### Density and volume per atom of crystals that contain germanium

We calculated density and volume per atom for 10 crystals that contain germanium with PBEsol, using the unnamed plane-wave code, and put the results in the table below. Just to be clear, the mean atomic mass comes from the formula, not from the calculations.

| crystal | structure | mean atomic mass (u) | density (g/cm³) | volume per atom (Å³) |
|---|---|---|---|---|
| GeSnTe2 | Fd-3m | 111.63 | 6.53 | 28.4 |
| Ge2SnPb2C | I-4m2 | 115.06 | 7.36 | 26.0 |
| InGeB | P6_3/mmc | 66.09 | 6.10 | 18.0 |
| Ge3Sn3P2N6 | P-6 | 51.43 | 4.90 | 17.4 |
| Zr2V2SiGe | P4mm | 64.17 | 6.59 | 16.2 |
| Zn3Ge2As2O2 | I4/mmm | 58.14 | 6.31 | 15.3 |
| Sc3GeC2 | P6_3/mmc | 38.59 | 4.24 | 15.1 |
| Ta2W3Si8Ge2 | Fmm2 | 85.56 | 10.11 | 14.1 |
| GeB | Iba2 | 41.72 | 5.37 | 12.9 |
| LiGeBO4 | I-4 | 22.05 | 3.65 | 10.0 |

- There's a general trend here: the higher the mean atomic mass, the larger the volume per atom, more or less.
- Ta2W3Si8Ge2 and Ge3Sn3P2N6 don't follow the trend. The mean atomic mass of Ta2W3Si8Ge2 is 85.56 u, that of Ge3Sn3P2N6 51.43 u, yet Ta2W3Si8Ge2 has the smaller volume per atom: 14.1 Å³ against 17.4 Å³.
- Of the crystals listed, 3 contain tin. Their volume per atom averages 23.9 Å³, against 14.5 Å³ for the remaining ones.